**Minimum direct gaps of crystals of four elements**

Table 1 gives calculated values of minimum direct gaps for 14 crystals of four elements. The calculations used PBE and were run in GPAW 26.7.0. The mean atomic mass is not a calculated result. It follows directly from the chemical formula.

| crystal | minimum direct gap (eV) | mean atomic mass (u) |
|---|---|---|
| MgAl4SnO8 (F-43m) | 2.17 | 27 |
| ZrHfTi2O8 (P422) | 2.98 | 41 |
| CsRb3ICl3 (Pm-3m) | 4.39 | 78 |
| Ba2Zr3PbO9 (P4/mmm) | 3.34 | 60 |
| LaYAl2O6 (Imm2) | 4.18 | 38 |
| K2SnAs2S6 (P-3) | 1.34 | 49 |
| Al2WSnO8 (Cm) | 2.07 | 40 |
| CsYHf2O6 (P4/mmm) | 3.23 | 67 |
| LaMgAlO4 (I4mm) | 2.50 | 36 |
| YSc2Al3O9 (Cmmm) | 1.97 | 27 |
| CsPbI2Cl (P4/mmm) | 1.50 | 126 |
| Mg4HfSnO8 (P2/m) | 3.38 | 37 |
| Pb6TeSe3S2 (Cm) | 0.89 | 139 |
| SrAlGeH (P3m1) | 1.27 | 47 |

Within this table, the mean atomic mass and the minimum direct gap show no evident correlation. Averaged over the 9 crystals that contain oxygen, the minimum direct gap is 2.87 eV. For the rest of the table the mean is 1.88 eV.